The calculations cover 15 crystals that contain silicon. They were run with WC in PySCF. The table collects the resulting band gaps. The crystal structures were relaxed beforehand with PBEsol. The mean atomic mass follows from the formula, not from the calculations. One known trend applies. Band gaps from WC are usually smaller than measured ones.

<table>
<tr><th>crystal</th><th>structure</th><th>mean atomic mass (u)</th><th>band gap (eV)</th></tr>
<tr><td>SiO2</td><td>P3_221</td><td>20.03</td><td>6.3</td></tr>
<tr><td>Si2GeO6</td><td>C2</td><td>24.98</td><td>4.7</td></tr>
<tr><td>TiSiO4</td><td>F-43m</td><td>23.32</td><td>4.0</td></tr>
<tr><td>SnSiO4</td><td>C222_1</td><td>35.13</td><td>3.0</td></tr>
<tr><td>SiSn3C4</td><td>P-43m</td><td>54.03</td><td>1.7</td></tr>
<tr><td>Si7Ge</td><td>Amm2</td><td>33.65</td><td>0.6</td></tr>
<tr><td>SiGe</td><td>zinc blende</td><td>50.36</td><td>0.4</td></tr>
<tr><td>Si3Ge</td><td>P-4m2</td><td>39.22</td><td>0.4</td></tr>
<tr><td>Si3Sn</td><td>P-4m2</td><td>50.74</td><td>0.2</td></tr>
<tr><td>Y2FeRuSi2</td><td>P-4m2</td><td>65.15</td><td>0.0</td></tr>
<tr><td>Pt3Si2</td><td>Cmcm</td><td>128.28</td><td>0.0</td></tr>
<tr><td>PtSi</td><td>CsCl type</td><td>111.58</td><td>0.0</td></tr>
<tr><td>TaSiC2</td><td>P6_3mc</td><td>58.26</td><td>0.0</td></tr>
<tr><td>Si4GeC3</td><td>P-43m</td><td>27.63</td><td>0.0</td></tr>
<tr><td>Si4GePb</td><td>Imm2</td><td>65.36</td><td>0.0</td></tr>
</table>

- The mean atomic mass and the band gap tend to move in opposite directions. A higher mean atomic mass mostly comes with a smaller band gap.
- An exception appears with SiSn3C4 and Si4GeC3. Of the two, SiSn3C4 has the higher mean atomic mass: 54.03 u versus 27.63 u. Its band gap, however, is larger: 1.7 eV versus 0.0 eV.
- The 4 crystals that contain oxygen have a mean band gap of 4.5 eV. The others have a mean of 0.3 eV.